Calculations with optB88-vdW in CP2K supplied the mean nearest-neighbour distance and band gap for the 7 crystals of space group Pmm2 listed here.

| crystal | mean nearest-neighbour distance (Å) | band gap (eV) |
|---|---|---|
| TaW2MoTe8 | 2.78 | 0.00 |
| Ta3VS10 | 2.32 | 0.00 |
| AlB7Sb8 | 2.21 | 0.26 |
| VWC2 | 2.16 | 0.00 |
| AlB7As8 | 2.00 | 0.59 |
| AlB7P8 | 1.89 | 0.49 |
| AlB7N8 | 1.48 | 2.97 |

Crystals with a larger mean nearest-neighbour distance tend, on the whole, to have a smaller band gap. One departure from the rule concerns AlB7Sb8 and VWC2. Although AlB7Sb8 has the larger mean nearest-neighbour distance (2.21 Å, compared with 2.16 Å), its band gap of 0.26 eV is larger than the 0.00 eV of VWC2. Separating out the 4 crystals that contain boron gives an average band gap of 1.08 eV for this group and 0.00 eV for all others.